These 9 crystals that contain iridium are listed with their volume per atom and formation energy, which we calculated with PBEsol in VASP. The mean atomic mass is not a calculated result. It follows directly from the formula.

| crystal | structure | volume per atom (Å³) | mean atomic mass (u) | formation energy (eV/atom) |
|---|---|---|---|---|
| CoNi5Ir2Si8 | Pm | 12.4 | 60 | -0.6356 |
| IrRu3Si4 | Pm | 13.4 | 76 | -0.6648 |
| Ti4Pd3Ir | P4/mmm | 15.1 | 88 | -0.5913 |
| IrRuSiGe | P2_1 | 13.9 | 99 | -0.4257 |
| GaIr2Ge | P2_1/c | 14.8 | 132 | -0.3216 |
| Ir4SiGe | P-6m2 | 13.9 | 145 | -0.1797 |
| AgIr | Cmmm | 15.4 | 150 | 0.4070 |
| SrScIr4 | F-43m | 17.5 | 150 | -0.4168 |
| Ir6GeAs | R-3m | 14.7 | 163 | 0.3170 |

Crystals with a higher mean atomic mass tend to have a higher formation energy as well, though not in every case. Take SrScIr4 and Ir4SiGe: the mean atomic mass is higher for SrScIr4 (150 u against 145 u), but the formation energy is lower (-0.4168 eV/atom against -0.1797 eV/atom).

For the 4 crystals that contain silicon, the mean formation energy comes to -0.4764 eV/atom. The others average -0.1211 eV/atom. The highest formation energy belongs to AgIr, at 0.4070 eV/atom, and the lowest formation energy to IrRu3Si4, at -0.6648 eV/atom.